## Computed volume per atom and maximum zone-centre phonon frequency without LO shift across crystals that contain strontium

The table below lists the volume per atom and maximum zone-centre phonon frequency without LO shift of 10 crystals that contain strontium, all calculated with PBE in SIESTA 5.4.2.

| crystal | structure | volume per atom (Å³) | max. phonon at Γ, no LO shift (cm⁻¹) |
|---|---|---|---|
| Ba4Sr | I4/m | 55.50 | 96 |
| SrPtAs | P6_3/mmc | 24.32 | 209 |
| Sr4Sb2O | I4/mmm | 31.11 | 293 |
| SrCdF4 | R-3m | 15.36 | 315 |
| SrCaO2 | R-3m | 15.79 | 444 |
| SrMg2N2 | P-3m1 | 14.93 | 472 |
| SrTiO3 | cubic perovskite | 12.25 | 519 |
| Sr2NbAlO6 | P4/mmm | 12.31 | 733 |
| Sr2HfNbO6 | P4/mmm | 13.82 | 773 |
| SrO2 | I4/mmm | 14.60 | 875 |

Among these crystals, the largest volume per atom belongs to Ba4Sr (55.50 Å³) and the smallest volume per atom to SrTiO3 (12.25 Å³). In most cases, a crystal with a higher maximum zone-centre phonon frequency without LO shift has a smaller volume per atom. An exception to the tendency is found in SrO2 and SrTiO3, where the maximum zone-centre phonon frequency without LO shift is higher for SrO2 (875 cm⁻¹ versus 519 cm⁻¹) while the volume per atom of SrO2 is larger (14.60 Å³ versus 12.25 Å³).